## Density and volume per atom of crystals of four elements

Values of density and volume per atom for 10 crystals of four elements. They were calculated in MACE 0.3.16 with MACE-MPA-0. The mean atomic mass is not a calculated result. It follows from the formula.

| crystal | mean atomic mass (u) | density (g/cm³) | volume per atom (Å³) |
|---|---|---|---|
| AlB3P2N2 (Cm) | 19 | 3.0 | 10.37 |
| HfSi4GeN8 (Pm) | 34 | 4.7 | 11.89 |
| SrHfSi3O9 (P-6c2) | 35 | 4.2 | 14.01 |
| Li4TaSbO6 (C2) | 36 | 5.4 | 10.94 |
| Zr2HfGeS8 (P-4m2) | 58 | 4.6 | 20.61 |
| LuTaGe2O6 (P4/mmm) | 60 | 7.0 | 14.09 |
| LaZn2AsC (P4mm) | 71 | 6.2 | 19.17 |
| MgZnHg2S4 (Pmm2) | 77 | 5.3 | 24.28 |
| HfNbAlC (P-6m2) | 78 | 8.2 | 15.77 |
| ZrHfNb2W2 (Pmma) | 137 | 11.8 | 19.28 |

For volume per atom, the top value is 24.28 Å³, for MgZnHg2S4. The bottom value is 10.37 Å³, for AlB3P2N2. A larger volume per atom mostly goes with a higher mean atomic mass in this table. An example that breaks the trend is Zr2HfGeS8, whose volume per atom of 20.61 Å³ is larger than the 15.77 Å³ of HfNbAlC, but whose mean atomic mass of 58 u is lower than the 78 u of HfNbAlC. Compare LaZn2AsC with ZrHfNb2W2. Volume per atom: 19.17 Å³ and 19.28 Å³, nearly the same. Mean atomic mass: 71 u and 137 u, clearly different. The calculations say nothing about whether all these crystals can be made. Several are hypothetical.